Table: minimum direct gap and density for crystals of space group Cmcm

We ran PBE calculations in VASP on 15 crystals of space group Cmcm and collected their minimum direct gap and density in the table below.

```
crystal,minimum direct gap (eV),density (g/cm³)
MoTeO6,0.194,4.79
LiZrCuS3,0.514,3.88
KZrCuS3,0.637,3.63
K2AuP,0.928,4.36
CaTi2PbO6,1.282,6.06
K2CuSb,1.288,3.27
LiCuO,1.336,3.62
TlCl,2.641,5.96
RbHO,2.933,3.07
La3NbO7,3.079,6.18
AlCl3,3.104,2.26
Y2TiO5,3.252,4.29
Y2HfO5,4.455,5.78
Y2ZrO5,4.471,4.57
Na2WO4,4.576,4.39
```

- As far as this table goes, the density and the minimum direct gap are not related in any obvious way.
- The density barely differs between CaTi2PbO6 (6.06 g/cm³) and La3NbO7 (6.18 g/cm³). The minimum direct gap does: 1.282 eV against 3.079 eV.
- For the 3 entries that contain yttrium, the mean minimum direct gap comes to 4.059 eV. For all other entries it is 1.876 eV.